Crystals of space group R3m: longitudinal speed of sound, bulk modulus and elastic constant C11

The table below lists the longitudinal speed of sound, bulk modulus and elastic constant C11 of 7 crystals of space group R3m. I calculate all values with GFN1-xTB in tblite.

```
crystal,longitudinal speed of sound (km/s),bulk modulus (GPa),C11 (GPa)
Ga7As3P4,5.06,63.48,116.2
Ga3In2P5,5.29,71.27,118.9
In4AsP2N,3.98,60.62,90.8
Si6SnPb,3.91,46.00,94.2
Si4PbC5,8.05,179.96,350.0
Si3Ge3SnC,5.35,90.77,132.0
Ga5As2P3,5.10,63.86,116.9
```

The bulk modulus is highest for Si4PbC5, at 179.96 GPa, and lowest for Si6SnPb, at 46.00 GPa. If you sort the table by longitudinal speed of sound, you get the same order as by bulk modulus, without a single exception. The crystals that contain silicon (3 of them) have a mean bulk modulus of 105.58 GPa, the others one of 64.81 GPa.